## Calculated density, mean nearest-neighbour distance and band gap of crystals that contain sulfur

This exercise uses 13 crystals that contain sulfur. Their density, mean nearest-neighbour distance and band gap come from calculations with PBEsol in VASP 6.6.1. Unlike the other values, the mean atomic mass follows directly from the formula.

| crystal | structure | density (g/cm³) | mean nearest-neighbour distance (Å) | band gap (eV) | mean atomic mass (u) |
|---|---|---|---|---|---|
| W4CS | I-4m2 | 15.691 | 2.19 | 0.0 | 129.91 |
| Hg8SeS7 | P3m1 | 7.631 | 2.56 | 0.0 | 119.26 |
| LiIn2BiSeS | Imm2 | 5.498 | 2.58 | 0.0 | 92.77 |
| BaTaS3 | P6_3/mmc | 6.077 | 2.66 | 0.0 | 82.89 |
| VPbS2 | P6_3/mmc | 6.867 | 2.48 | 0.0 | 80.57 |
| Cu6Te2Se3S | P3m1 | 6.245 | 2.38 | 0.0 | 75.45 |
| Co3PtGeS2 | R-3m | 8.974 | 2.26 | 0.0 | 72.66 |
| Ca3Nb4Pb3S16 | C2/m | 4.027 | 2.38 | 1.3 | 62.55 |
| Cu4BiAsP2S4 | Pm | 5.275 | 2.24 | 0.0 | 60.69 |
| Zn3SeS2 | Cm | 4.631 | 2.34 | 1.7 | 56.54 |
| Ti3MnS6 | R-3 | 4.002 | 2.37 | 0.0 | 39.09 |
| MgS | P3m1 | 2.077 | 2.45 | 3.3 | 28.18 |
| Na6CS | P-6m2 | 1.786 | 2.64 | 0.0 | 22.75 |

The density ranges from 1.786 g/cm³ for Na6CS to 15.691 g/cm³ for W4CS. Sort the crystals by density. The mean atomic mass then mostly grows as well. So a higher density tends to mean a higher mean atomic mass. Not every pair follows the trend. Take Co3PtGeS2 and LiIn2BiSeS, with a density of 8.974 g/cm³ and 5.498 g/cm³. The mean atomic mass values are 72.66 u and 92.77 u. So the mean atomic mass of Co3PtGeS2 is lower, against the trend. Density equals mean atomic mass divided by volume per atom. For LiIn2BiSeS the volume per atom is 28.01 Å³. For Co3PtGeS2 it is 13.45 Å³. This difference outweighs the heavier atoms of LiIn2BiSeS, and so LiIn2BiSeS is less dense.